The table lists the elastic constant C12 and formation energy of 12 crystals that contain carbon, calculated with SevenNet-0 in SevenNet.

```
crystal               C12 (GPa)  formation energy (eV/atom)
Hf2TaC3 (I4/mmm)            253                     -0.9118
Hf2VCN2 (P-3m1)             227                     -1.2416
Ta6CN2 (P-31m)              226                     -0.8068
ZrHfTa2Nb2V2C8 (R3m)        202                     -0.6343
Mn4AlGaC2 (P-6m2)           196                     -0.1820
NbVCN (P3m1)                194                     -0.5505
TiW3C2 (P6_3/mmc)           171                      0.0293
ZrWC2 (P-6m2)               168                     -0.1741
VFeC (P3m1)                 166                     -0.2563
MgScGaC2 (P-4m2)            155                      0.3699
Na2GaBC2 (P-6m2)            139                      0.5021
TiMoC (R3m)                 112                     -0.5382
```

In most cases, the elastic constant C12 is lower where the formation energy is higher. TiW3C2 and TiMoC run counter to this trend. The formation energy is 0.0293 eV/atom for TiW3C2 and -0.5382 eV/atom for TiMoC, whereas the elastic constant C12 is 171 GPa and 112 GPa, so that the elastic constant C12 of TiW3C2 is higher despite its higher formation energy. The mean formation energy is 0.2300 eV/atom among the 3 crystals that contain gallium and -0.5649 eV/atom among the remainder. With 0.5021 eV/atom, Na2GaBC2 shows the highest formation energy of the crystals listed, whereas Hf2VCN2 shows the lowest formation energy, -1.2416 eV/atom.